## Calculated minimum direct gap, interlayer binding energy and layer spacing of sheets that contain selenium

Listed below are the minimum direct gap, interlayer binding energy and layer spacing of 11 sheets that contain selenium, each computed at the LDA level with GPAW.

```
crystal                             form  minimum direct gap (eV)  binding energy of the two layers (J/m²)  layer spacing (Å)
Bi2Te2Se            parallel, Te over Bi                     0.59                                   0.2235             10.122
BiAsTeSe2        turned 180°, Te over Bi                     0.52                                   0.2661              9.516
In2SeS         parallel, S over a hollow                     1.24                                   0.1620              8.031
GaInSe2             parallel, Se over Ga                     1.16                                   0.1551              8.027
GaSe       turned 180°, Se over a hollow                     1.58                                   0.1436              7.834
Ga2SeS               parallel, S over Ga                     1.80                                   0.1440              7.715
MoSe2               parallel, Se over Se                     1.60                                   0.0837              7.121
WSeS              turned 180°, S over Se                     1.24                                   0.0867              6.908
WTeSe                parallel, Se over W                     1.09                                   0.2201              6.635
WSe2          parallel, Se over a hollow                     1.67                                   0.2008              6.407
HfSeS               parallel, Se over Hf                     1.35                                   0.1531              6.034
```

When the crystals were compared pairwise, the one with the larger minimum direct gap usually had the lower interlayer binding energy. An exception was WSe2, whose minimum direct gap of 1.67 eV exceeded the 1.24 eV of WSeS, while its interlayer binding energy of 0.2008 J/m² was higher than the 0.0867 J/m² of WSeS. The 3 crystals that contain tellurium had a mean interlayer binding energy of 0.2366 J/m², compared with 0.1411 J/m² for the remainder.